Calculated work function and density of states near the Fermi level, films that contain titanium

We calculate work function and density of states near the Fermi level for 15 films that contain titanium with PBEsol, running GPAW, and list the results below. The structures come from an earlier relaxation with PBE, a different method from the one used here.

```
crystal,crystal structure,film,work function (eV),DOS within 0.2 eV of the Fermi level (states/eV per atom)
Ti2O3(0001),R-3c,4.7 Å,3.386,0.648
Zr3TiN2(010),Amm2,11.5 Å,3.389,0.829
TiSi(010),–,"8 Å, Ti at the surface",3.663,0.873
TiNi4Si2Ge(001),–,"12 Å, Ti at the surface",3.906,0.663
Ti3Ta(10-10),–,"11 Å, Ta at the surface",4.013,1.294
HfTi3(110),P4/mmm,10.6 Å,4.067,1.944
TiVSi4(110),F222,6.1 Å,4.271,0.876
TiAl2(010),Cmmm,12.1 Å,4.308,0.479
TiAl(101),P4/mmm,13.9 Å,4.348,1.119
Ti2AlCu3(11-20),–,"8 Å, Al at the surface",4.384,0.942
TiAlCoNi(110),P4mm,8.4 Å,4.419,0.760
TiTaSi2Ge2(100),C2,8.6 Å,4.421,0.560
TiNiGe2(110),Pmn2_1,9.8 Å,4.552,0.653
TiCoAuMo(110),P4mm,4.5 Å,4.562,1.289
TiBeCo2(110),Heusler,7.9 Å,4.573,0.659
```

For this set, knowing the work function tells us little about the density of states near the Fermi level. TiCoAuMo(110) matches TiBeCo2(110) closely in work function (4.562 eV against 4.573 eV) but not in density of states near the Fermi level, where it has 1.289 states/eV per atom against 0.659 states/eV per atom.

Among these crystals, TiBeCo2(110) shows the largest work function (4.573 eV), while Ti2O3(0001) shows the smallest (3.386 eV). We split the table: 3 crystals contain cobalt and average 4.518 eV for the work function, the remaining ones 4.059 eV.